## Calculated maximum shift of a host atom, defect formation energy, density of states near the Fermi level and outward shift of the neighbours for point defects in crystals that contain carbon

The table below lists 11 point defects in crystals that contain carbon with their maximum shift of a host atom, defect formation energy, density of states near the Fermi level and outward shift of the neighbours. All of these values come from PBEsol calculations run in VASP.

| crystal | crystal structure | defect | max. shift of a host atom (Å) | defect formation energy (eV) | DOS within 0.4 eV of the Fermi level (states/eV per atom) | mean outward shift of neighbours (Å) |
|---|---|---|---|---|---|---|
| Nb2SnC | P6_3/mmc | Nb-on-Sn antisite, cell of 32 atoms | 0.0 | 1.0 | 0.50 | 0.0 |
| Ta3CN2 | Pmm2 | Ta vacancy (site 3 of 4), cell of 23 atoms | 0.2 | 6.6 | 0.34 | 0.1 |
| TaNbC2 | R-3m | Ta-on-Nb antisite, cell of 32 atoms | 0.0 | -0.1 | 0.33 | 0.0 |
| Ta2Mo2CN3 | P3m1 | Ta-on-Mo antisite (next to 3 C and 3 N), cell of 32 atoms | 0.0 | -0.7 | 0.31 | 0.0 |
| WSiC2 | P3m1 | Si-on-W antisite (site 2 of 2), −0.5% biaxial strain in the (0001) plane, cell of 32 atoms | 0.3 | -0.5 | 0.28 | -0.1 |
| Ta2NbC3 | P-3m1 | Nb vacancy, cell of 23 atoms | 0.1 | 4.7 | 0.28 | 0.0 |
| Zr3CN2 | I4/mmm | Zr vacancy (next to 1 C and 5 N), cell of 29 atoms | 0.1 | 4.5 | 0.23 | 0.1 |
| Hf4CN3 | Pm-3m | Hf vacancy (next to 6 N), cell of 31 atoms | 0.1 | 3.1 | 0.21 | 0.1 |
| Hf2CN | R-3m | Hf vacancy (next to 6 C), cell of 31 atoms | 0.1 | 8.0 | 0.19 | 0.1 |
| ZrHf2C3 | P-3m1 | Zr-on-Hf antisite, cell of 24 atoms | 0.0 | 0.2 | 0.15 | 0.0 |
| Si2GeSnC2 | Cm | C vacancy (next to 3 Si and 1 Sn), cell of 35 atoms | 0.7 | 0.9 | 0.15 | -0.1 |

Roughly speaking, the crystals that have the larger outward shift of the neighbours are also the ones with the higher defect formation energy, though there are exceptions. The Ta-on-Mo antisite in Ta2Mo2CN3 and the C vacancy in Si2GeSnC2 go against the trend. The Ta-on-Mo antisite in Ta2Mo2CN3 has the larger outward shift of the neighbours of the two (0.0 Å versus -0.1 Å), but its defect formation energy of -0.7 eV is lower than the 0.9 eV we get for the C vacancy in Si2GeSnC2. Look also at the Hf vacancy in Hf4CN3 and the Nb vacancy in Ta2NbC3. Here the Hf vacancy in Hf4CN3 has the larger outward shift of the neighbours, 0.1 Å against 0.0 Å, while its defect formation energy, at 3.1 eV, is lower than that of the Nb vacancy in Ta2NbC3, which is 4.7 eV. The defect formation energy is highest for the Hf vacancy in Hf2CN (8.0 eV) and lowest for the Ta-on-Mo antisite in Ta2Mo2CN3 (-0.7 eV). For the 5 crystals that contain nitrogen, the defect formation energy averages 4.3 eV, compared with 1.0 eV for the remaining ones. All defects here are neutral. Their energies assume that atoms are exchanged with the pure elements.